For 6 films with (10-10) faces that contain zinc, the surface energy and mean nearest-neighbour distance were computed with PBE in Quantum ESPRESSO 7.5. The table shows them.

```
crystal,crystal structure,film,surface energy (J/m²),mean nearest-neighbour distance (Å)
MgZnO2(10-10),R-3m,4.4 Å,1.690,1.9088
ZnO(10-10),wurtzite,11.4 Å,0.838,1.9435
CdZnS2(10-10),P6_3mc,6.9 Å,0.375,2.3392
ZnCo(10-10),P6/mmm,11.3 Å,1.292,2.4454
Zn(10-10),hcp,9.2 Å,0.529,2.6558
MnZnTe2(10-10),P-3m1,14.2 Å,0.242,2.8096
```

Crystals with a higher surface energy mostly have a smaller mean nearest-neighbour distance, though not without exceptions. ZnCo(10-10) and ZnO(10-10) go against this. The surface energy of ZnCo(10-10) is higher (1.292 J/m² against 0.838 J/m²), but its mean nearest-neighbour distance is larger (2.4454 Å against 1.9435 Å). The mean nearest-neighbour distance is largest for MnZnTe2(10-10) (2.8096 Å) and smallest for MgZnO2(10-10) (1.9088 Å).